**Comparing maximum atomic spin moment and density of states near the Fermi level across crystals of three elements**

The table lists 16 crystals of three elements together with their maximum atomic spin moment and density of states near the Fermi level. All values were calculated with RPBE in SIESTA. The atomic positions and cell shapes had already been relaxed with PBEsol. The present calculations start from those structures.

| crystal | structure | max. spin moment of an atom (μB) | DOS within 0.2 eV of the Fermi level (states/eV per atom) |
|---|---|---|---|
| MnSbO3 | R3m | 3.7 | 0.1 |
| LaFeO3 | R-3c | 2.8 | 0.5 |
| FeNi2Pt | Pmma | 3.0 | 0.7 |
| BaMnPb2 | I4/mmm | 4.0 | 0.7 |
| VFeO3 | R32 | 3.6 | 0.7 |
| MnCr3Se4 | P2/m | 3.7 | 0.8 |
| CoCuAg | P3m1 | 1.7 | 0.8 |
| MnFe3Co4 | Cm | 2.8 | 0.8 |
| Mn2FeSn | Ama2 | 1.9 | 0.8 |
| YCo2Pb2 | I4/mmm | 0.7 | 0.9 |
| Co3PdB2 | Fmm2 | 1.0 | 1.1 |
| AlCo2Rh | R-3m | 1.2 | 1.2 |
| Co2PtRh | R-3m | 1.9 | 1.2 |
| CoNiPt2 | P2/m | 1.9 | 1.2 |
| Mn2Fe2Co | C2/m | 2.3 | 1.2 |
| Co2NiRh | R-3m | 1.8 | 1.2 |

- The maximum atomic spin moment is largest for BaMnPb2 (4.0 μB) and smallest for YCo2Pb2 (0.7 μB).
- The maximum atomic spin moment and the density of states near the Fermi level tend to move in opposite directions. A crystal with a larger maximum atomic spin moment usually has a lower density of states near the Fermi level.
- The tendency does not hold everywhere. Take Mn2Fe2Co and CoCuAg. The maximum atomic spin moment of Mn2Fe2Co is 2.3 μB and that of CoCuAg is 1.7 μB, so Mn2Fe2Co has the larger maximum atomic spin moment. Even so, the density of states near the Fermi level of Mn2Fe2Co is higher than that of CoCuAg, 1.2 states/eV per atom compared with 0.8 states/eV per atom.
- Another exception is MnCr3Se4 compared with LaFeO3. MnCr3Se4 has the larger maximum atomic spin moment, 3.7 μB against 2.8 μB. Yet its density of states near the Fermi level is higher, 0.8 states/eV per atom compared with 0.5 states/eV per atom.
- Of the crystals in the table, 9 contain cobalt. These have a mean maximum atomic spin moment of 1.7 μB. The other crystals have a mean of 3.2 μB.